This table collects the calculated gap between filled and empty levels and maximum atomic spin moment of 10 point defects in crystals that contain manganese. All values come from LDA calculations carried out in CP2K. All crystal structures were relaxed beforehand with r2SCAN.

```
crystal,crystal structure,defect,gap between filled and empty levels (eV),max. spin moment of an atom (μB)
MnCd3Te4,Pmm2,"Bi-doped, cell of 32 atoms",0.00,4.6
MnSbSe2I,C2/m,"Mn-on-Sb antisite, cell of 30 atoms",0.00,4.7
MnBi2Se4,C2/m,"Pb-doped, cell of 28 atoms",0.00,4.6
MnH4Cl2O2,C2/m,"H vacancy, cell of 35 atoms",0.37,4.8
Cs2MnTe2,Ibam,"H interstitial, cell of 31 atoms",1.28,4.5
Mn2CrO4,C2/c,"N-doped, cell of 28 atoms",0.28,4.5
MnGa2S4,I-4,"Pb-doped, cell of 35 atoms",0.43,4.6
MnHO2,P2_1/c,"N-doped, cell of 32 atoms",0.20,3.8
MnSiN2,Pna2_1,"Sb-doped, cell of 32 atoms",0.08,4.4
MnGa2Se4,I-4,10% Ge,0.27,4.6
```

No clear pattern links the maximum atomic spin moment to the gap between filled and empty levels in these data.